Density, effective electron mass and volume per atom of crystals that contain magnesium

The values below are calculated with PBE in VASP 6.6.1 and cover the density, effective electron mass and volume per atom of 7 crystals that contain magnesium. PBE usually gives volumes slightly larger than measured, and hence densities slightly too low.

```json
[
  {"crystal": "MgHfAl2O6", "structure": "R32", "density (g/cm³)": 6.093, "electron mass (mₑ)": 0.48, "volume per atom (Å³)": 9.61},
  {"crystal": "Ba4MgZnAs4", "structure": "I222", "density (g/cm³)": 4.860, "electron mass (mₑ)": 0.37, "volume per atom (Å³)": 32.08},
  {"crystal": "CsMgF3", "structure": "cubic perovskite", "density (g/cm³)": 4.642, "electron mass (mₑ)": 0.44, "volume per atom (Å³)": 15.32},
  {"crystal": "Mg2Zn3O5", "structure": "R3m", "density (g/cm³)": 4.383, "electron mass (mₑ)": 0.22, "volume per atom (Å³)": 12.30},
  {"crystal": "MgZnF4", "structure": "I4_1/amd", "density (g/cm³)": 4.306, "electron mass (mₑ)": 0.47, "volume per atom (Å³)": 10.65},
  {"crystal": "MgZnCr2O8", "structure": "P2", "density (g/cm³)": 4.293, "electron mass (mₑ)": 1.15, "volume per atom (Å³)": 10.37},
  {"crystal": "K2MgPbO4", "structure": "F-43m", "density (g/cm³)": 3.281, "electron mass (mₑ)": 0.35, "volume per atom (Å³)": 23.64}
]
```

The effective electron mass mostly decreases as the volume per atom increases: a larger volume per atom usually comes with a smaller effective electron mass. The tendency does not hold for Ba4MgZnAs4 and Mg2Zn3O5. With a volume per atom of 32.08 Å³, Ba4MgZnAs4 exceeds Mg2Zn3O5 (12.30 Å³) in this respect, but its effective electron mass of 0.37 mₑ is larger than that of Mg2Zn3O5, which is 0.22 mₑ. Of all crystals listed, MgZnCr2O8 shows the largest effective electron mass, at 1.15 mₑ, while Mg2Zn3O5 shows the smallest, at 0.22 mₑ.